The table below covers 17 crystals of space group P4/mmm that contain oxygen. For each one it gives the elastic constant C13, elastic constant C33 and elastic constant C11 as I computed them with PBEsol in the unnamed plane-wave code.

```
crystal,C13 (GPa),C33 (GPa),C11 (GPa)
CaCdO2,3,152.5,251.03
Ba6SiGeO2,22,84.7,84.83
SiGePb6O2,37,112.8,114.42
Ti2Pb2O5,69,106.8,288.60
Ba2ScNbO6,81,269.6,316.58
Ca2ZrTiO6,85,352.1,301.44
Sr2ZrTiO6,88,340.2,310.10
BaNaTi2O6,91,320.5,299.91
Mg2ZrTiO6,91,345.6,281.61
Ba2ZrTiO6,93,323.5,319.41
ZnCdSn2O4,96,190.7,180.73
Sr2NbAlO6,99,289.8,359.18
Mg5ZnO6,101,286.7,325.72
HfTiPb2O6,107,328.4,307.05
CaZrAl2O6,113,384.9,399.51
LaYGa2O6,120,350.4,345.92
MgZn3O4,139,264.2,296.98
```

The elastic constant C33 ranges from 84.7 GPa for Ba6SiGeO2 up to 384.9 GPa for CaZrAl2O6. In general, the elastic constant C11 and the elastic constant C33 go up together here. Where the elastic constant C11 is higher, the elastic constant C33 tends to be higher too. It doesn't hold for every pair. For Ba2ScNbO6 I get an elastic constant C11 of 316.58 GPa and an elastic constant C33 of 269.6 GPa, for Mg2ZrTiO6 an elastic constant C11 of 281.61 GPa and an elastic constant C33 of 345.6 GPa, so Ba2ScNbO6 has the higher elastic constant C11 but its elastic constant C33 is lower. Replacing one element by the next one down its group (Mg2ZrTiO6 345.6 GPa, Ca2ZrTiO6 352.1 GPa, Sr2ZrTiO6 340.2 GPa, Ba2ZrTiO6 323.5 GPa) doesn't shift the elastic constant C33 the same way every time.